I computed the band gap and effective electron mass of 9 crystals that contain hafnium at the MS2 level with VASP 6.6.1, and the table below summarizes the values. All calculations used structures that had previously been relaxed with PBEsol. The column with the mean atomic mass is determined by the formula of each crystal rather than by the calculations.

| crystal | mean atomic mass (u) | band gap (eV) | electron mass (mₑ) |
|---|---|---|---|
| La2HfFeS6 (Fm-3m) | 70.45 | 0.7 | 0.36 |
| HfSi3C4 (P-4m2) | 38.85 | 0.9 | 0.39 |
| HfSiC2 (P6_3mc) | 57.65 | 1.2 | 0.52 |
| HfSi2GeO8 (I-4m2) | 36.27 | 1.9 | 0.37 |
| Hf2SiN4 (Cc) | 63.01 | 2.4 | 1.28 |
| HfSi4GeN8 (Pm) | 33.97 | 3.0 | 0.52 |
| BaSrHf2O6 (P4/mmm) | 67.79 | 3.9 | 0.46 |
| Hf3SnO8 (P-43m) | 65.18 | 4.3 | 0.66 |
| ZrHf3O8 (P-42m) | 62.89 | 4.7 | 0.85 |

As a rule, though with some exceptions, I find a larger effective electron mass for crystals whose band gap is larger. This does not hold for BaSrHf2O6 and Hf2SiN4. Although the band gap of BaSrHf2O6 is larger (3.9 eV compared with 2.4 eV), its effective electron mass of 0.46 mₑ is smaller than the 1.28 mₑ of Hf2SiN4.

In this set, the band gap is largest for ZrHf3O8 and smallest for La2HfFeS6. Separating the 4 crystals that contain oxygen from the rest gives mean band gaps of 3.7 eV and 1.6 eV, respectively.